**Computed values of minimum direct gaps for crystals that contain oxygen**

Calculations with MS2, run in VASP 6.6.1, provide the minimum direct gaps of the 14 crystals that contain oxygen listed below. Before the calculations, the structures were relaxed with PBE. The mean atomic mass given in the table is derived from the composition rather than from the calculations.

```
crystal,structure,mean atomic mass (u),minimum direct gap (eV)
Cu2PbO2,I4_1/amd,73,0.94
Zn4S3O,P-43m,47,1.25
La2TiRuO6,R-3,52,1.41
Ba2TaAlO6,P4/mmm,58,1.47
Sr2GaAgO4,P4/mmm,52,1.92
TiGeO4,Pmn2_1,31,1.94
ScIn3O6,R3,49,2.27
BaTiO3,P4mm,47,2.70
LaAl2BiO6,R32,50,2.82
BaHfAl2O6,R32,47,3.32
Li2TaNbO6,R3,38,3.71
LiNbO3,R3c,30,3.72
ZrO2,I4_1/amd,41,4.43
LaLuAl2O6,R32,46,5.33
```

A larger minimum direct gap is usually accompanied by a lower mean atomic mass in this table. Not every crystal fits. BaHfAl2O6 has a larger minimum direct gap than TiGeO4 (3.32 eV against 1.94 eV), but a higher mean atomic mass (47 u against 31 u). For Sr2GaAgO4 the minimum direct gap is 1.92 eV and for TiGeO4 it is 1.94 eV, nearly the same value, but the mean atomic mass is 52 u for the former and 31 u for the latter.